The table lists band gap and mean nearest-neighbour distance for 10 crystals that contain hydrogen, calculated with PBE in GPAW. Measured band gaps are usually larger than those from PBE. These calculations do not show whether all of these crystals can be made. Some exist only on paper.

```
crystal     structure  band gap (eV)  mean nearest-neighbour distance (Å)
CsAsH2O4         P2_1          3.817                                1.509
LiCuH2          I-42d          1.863                                1.738
VSnH3            Cmcm          0.000                                1.789
MoH          P4_2/mmc          0.000                                1.835
K2LiFeH6       P4/mmm          0.000                                1.947
Na2ZnHgH6       Fm-3m          0.000                                2.019
Zr2Hf2H7O        Cmm2          0.000                                2.081
VSnH            P-6m2          0.000                                2.197
Rb2Ge2H5Br     P4/mmm          0.000                                2.351
LaH2         fluorite          0.000                                2.451
```

Mean nearest-neighbour distance ranges from 1.509 Å for CsAsH2O4 to 2.451 Å for LaH2. Band gap and mean nearest-neighbour distance tend to move in opposite directions: where band gap is larger, mean nearest-neighbour distance is mostly smaller.